### Results for crystals that contain germanium: density of states near the Fermi level and Fermi velocity

Using GPAW 26.7.0 with r2SCAN, I calculated the density of states near the Fermi level and Fermi velocity of 8 crystals that contain germanium, and these are the values. The mean atomic mass is taken from the formula and is not an output of the calculations.

| crystal | DOS within 0.2 eV of the Fermi level (states/eV per atom) | mean Fermi velocity (×10⁵ m/s) | mean atomic mass (u) |
|---|---|---|---|
| Ti2SiGe (Immm) | 0.560 | 3.691 | 49.11 |
| ZnRu2Ge (P4/mmm) | 0.976 | 3.771 | 85.04 |
| TaGe (rock salt) | 0.583 | 6.205 | 126.79 |
| RhGe (wurtzite) | 0.468 | 6.821 | 87.77 |
| PtGe2 (I4/mmm) | 0.487 | 7.073 | 113.45 |
| Cu3Ge (Cu3Au type) | 0.295 | 10.358 | 65.82 |
| Cu2Ge (antifluorite) | 0.368 | 10.775 | 66.57 |
| GeSn (P2/c) | 0.394 | 11.303 | 95.67 |

- Crystals with a higher Fermi velocity mostly have a lower density of states near the Fermi level.
- This does not hold for GeSn and Cu3Ge. With 11.303 ×10⁵ m/s against 10.358 ×10⁵ m/s, GeSn has the higher Fermi velocity, yet its density of states near the Fermi level is higher: 0.394 states/eV per atom against 0.295 states/eV per atom.
- At the top of the range in density of states near the Fermi level is ZnRu2Ge with 0.976 states/eV per atom, at the bottom Cu3Ge with 0.295 states/eV per atom.